Each row gives the calculated maximum atomic spin moment and gap between filled and empty levels for one of 11 point defects in crystals that contain oxygen. The calculations used PBE0@PBE, run in GPAW. The crystal structures were relaxed beforehand with PBE.

| crystal | crystal structure | defect | max. spin moment of an atom (μB) | gap between filled and empty levels (eV) |
|---|---|---|---|---|
| Al2O3 | R-3c | W-doped, cell of 40 atoms | 2.061 | 4.07 |
| ZrHf2MoO8 | Amm2 | O vacancy (site 2 of 6), cell of 23 atoms | 1.631 | 2.85 |
| HfGeO4 | I4_1/a | Ge vacancy, cell of 23 atoms | 0.430 | 2.74 |
| Li2GeTeO6 | R3 | Te vacancy, cell of 39 atoms | 0.454 | 2.68 |
| Ca2WMoO8 | C2 | 12.5% N | 0.248 | 2.66 |
| MgZnO2 | Cm | 8.33% N | 0.255 | 2.57 |
| SiO2 | P4_2/mnm | P-doped, −3.6% biaxial strain in the (001) plane, cell of 24 atoms | 0.330 | 2.50 |
| CaGa4O7 | C2/c | Ga vacancy (site 1 of 2), cell of 23 atoms | 0.455 | 2.15 |
| La2YAlO6 | R-3 | 16.7% N | 0.269 | 2.08 |
| Y2TaNbO8 | C2 | Nb interstitial, cell of 25 atoms | 0.299 | 1.88 |
| Si2GeO6 | C2 | B-doped, cell of 36 atoms | 0.156 | 1.43 |

The largest maximum atomic spin moment in the table belongs to W-doped Al2O3 (2.061 μB), the smallest to B-doped Si2GeO6 (0.156 μB). Crystals with a larger maximum atomic spin moment tend to have a larger gap between filled and empty levels as well. The Ga vacancy in CaGa4O7 and Ca2WMoO8 with 12.5% N depart from this. The Ga vacancy in CaGa4O7 has the larger maximum atomic spin moment (0.455 μB against 0.248 μB), yet its gap between filled and empty levels is smaller (2.15 eV against 2.66 eV).